### A table of crystals that contain tungsten with their density, volume per atom and band gap

Calculations with PBE+U in VASP supply the density, volume per atom and band gap of 9 crystals that contain tungsten, and these values make up the table below. The column of mean atomic masses is derived from the formulas and not from the calculations.

```
crystal  structure  density (g/cm³)  volume per atom (Å³)  mean atomic mass (u)  band gap (eV)
CsLiWO4      F-43m             4.11                 22.36                 55.38            4.5
WMoO6         Amm2             5.40                 14.45                 46.97            1.5
WO3           Cmcm             6.70                 14.37                 57.96            1.3
WO3         P6/mmm             6.25                 15.39                 57.96            0.5
W2MoO9        Cmmm             5.49                 15.32                 50.64            0.4
WSi3O8        Cmmm             6.13                  8.95                 33.01            0.0
TiWO4         Cmmm             7.26                 11.27                 49.28            0.0
WO2       P4_2/mnm            10.57                 11.30                 71.95            0.0
Zn6WO8       Fm-3m             7.20                 10.83                 46.94            0.0
```

On the whole, crystals with a higher density have a smaller band gap. Consider, as a counterexample, WO3 (Cmcm) and W2MoO9. The density is 6.70 g/cm³ for WO3 (Cmcm) and 5.49 g/cm³ for W2MoO9, whereas the band gap is 1.3 eV and 0.4 eV, so the band gap of WO3 (Cmcm) is larger despite its higher density. Of the crystals in the table, WO2 has the highest density, at 10.57 g/cm³, and CsLiWO4 the lowest, at 4.11 g/cm³.